**Maximum atomic spin moment and density of states near the Fermi level of crystals that contain cobalt**

All values in this table were calculated with v2-sregTM, using VASP. It covers the maximum atomic spin moment and density of states near the Fermi level of 8 crystals that contain cobalt. Before these calculations, all structures were relaxed with PBEsol.

```
crystal,structure,max. spin moment of an atom (μB),DOS within 0.2 eV of the Fermi level (states/eV per atom)
TiCo3,Cu3Au type,1.1,0.94
FeCo3,Cu3Au type,2.6,0.73
Fe6CoGe,P4/mmm,2.4,0.73
Al2Fe4Co,R-3m,2.2,0.73
AlCo3,Cu3Au type,1.4,0.72
MnCoGe,P6_3/mmc,2.7,0.69
MnAlCo2,Heusler,2.6,0.49
MnCoRhGe,F-43m,3.4,0.26
```

The maximum atomic spin moment ranged from 1.1 μB for TiCo3 to 3.4 μB for MnCoRhGe. As a rule, where the maximum atomic spin moment was larger, the density of states near the Fermi level was lower.

FeCo3 and AlCo3 went against this trend. FeCo3 had the larger maximum atomic spin moment of the two (2.6 μB against 1.4 μB), yet its density of states near the Fermi level was higher: 0.73 states/eV per atom against 0.72 states/eV per atom. The 3 crystals that contain manganese had a mean maximum atomic spin moment of 2.9 μB, the others one of 1.9 μB.